Calculations with PBEsol in GPAW provided the band gap, surface energy and electron affinity of the 15 films that contain calcium in the table.

```
crystal           crystal structure    film  band gap (eV)  surface energy (J/m²)  electron affinity (eV)
CaCdAsBr(11-20)               P-6m2   9.6 Å            1.5                   0.09                   3.039
CaMgTe2(11-20)                 P3m1   9.5 Å            2.5                   0.30                   2.962
CaSO4(001)                     Cmcm  10.5 Å            5.6                   0.36                   1.607
BaCa2F6(10-10)                P-3m1  14.0 Å            5.6                   0.52                   1.099
CaZnCdSb2(11-20)               P3m1   9.1 Å            0.7                   0.52                   3.384
Ca2Sb(100)                   I4/mmm   4.7 Å            0.4                   0.56                   2.393
Ca2PbF6(10-10)                P-3m1   6.8 Å            4.6                   0.58                   2.193
CaH2(010)                      Pnma   3.5 Å            3.2                   0.66                   1.871
SrCaSn(010)                    Pnma  10.3 Å            0.2                   0.74                   2.786
BaCaS2(11-20)                  R-3m   8.5 Å            2.1                   0.75                   2.076
CaSc2ZrO6(010)               P2_1/c   5.1 Å            3.4                   0.84                   1.740
CaSe(110)                 rock salt   8.3 Å            2.0                   0.85                   2.523
CaSiGe(11-20)                   R3m   9.7 Å            0.2                   0.96                   3.128
CaAl2Si2(11-20)               P-3m1   4.1 Å            0.7                   0.98                   3.703
SrCa3O4(010)                   C2/m   5.2 Å            1.4                   1.61                   1.780
```

In general, the electron affinity is smaller where the band gap is larger. One deviation concerns CaCdAsBr(11-20) and Ca2Sb(100): with 1.5 eV against 0.4 eV, CaCdAsBr(11-20) has the larger band gap, yet its electron affinity, 3.039 eV, is larger than the 2.393 eV of Ca2Sb(100).